## Computed maximum gap near the Fermi level, maximum atomic spin moment and defect formation energy of zinc vacancies

For this part of the report, 12 zinc vacancies were calculated with PBEsol in GPAW, and their maximum gap near the Fermi level, maximum atomic spin moment and defect formation energy are given in the table.

| crystal | crystal structure | defect | max. gap near the Fermi level (eV) | max. spin moment of an atom (μB) | defect formation energy (eV) |
|---|---|---|---|---|---|
| ZnGeO3 | R-3 | Zn vacancy, cell of 39 atoms | 2.5 | 0.093 | 5.99 |
| MgZnSiO4 | Imma | Zn vacancy, cell of 27 atoms | 3.5 | 0.141 | 5.08 |
| ZnSiO3 | Imm2 | Zn vacancy, cell of 29 atoms | 2.9 | 0.185 | 4.72 |
| MgZn4O5 | Cm | Zn vacancy (site 3 of 4), cell of 29 atoms | 1.3 | 0.163 | 5.71 |
| Mg2ZnCdO4 | P3m1 | Zn vacancy, cell of 31 atoms | 1.0 | 0.243 | 5.81 |
| MgZnCd2O4 | Amm2 | Zn vacancy, cell of 31 atoms | 0.5 | 0.233 | 5.81 |
| Zn3Cd3SeS5 | P3m1 | Zn vacancy (next to 3 S and 1 Se), cell of 35 atoms | 1.1 | 0.000 | 3.82 |
| ZnCr2O4 | spinel | Zn vacancy, cell of 27 atoms | 0.4 | 2.562 | 2.08 |
| K3ZnH5 | I4/mcm | Zn vacancy, cell of 35 atoms | 2.3 | 0.017 | 3.19 |
| Zn3AlInO6 | R3m | Zn vacancy (site 2 of 3), cell of 32 atoms | 1.5 | 0.264 | 5.80 |
| Zn2Sn3O8 | P6_3mc | Zn vacancy (4-fold site), cell of 25 atoms | 1.5 | 0.263 | 5.64 |
| MgZnGe2O6 | R3 | Zn vacancy, cell of 39 atoms | 3.1 | 0.146 | 6.11 |

The maximum gap near the Fermi level and the defect formation energy did not appear to be related in any clear way. At the top end, the defect formation energy of the Zn vacancy in MgZnGe2O6 was 6.11 eV. At the bottom end was the Zn vacancy in ZnCr2O4, with a defect formation energy of 2.08 eV.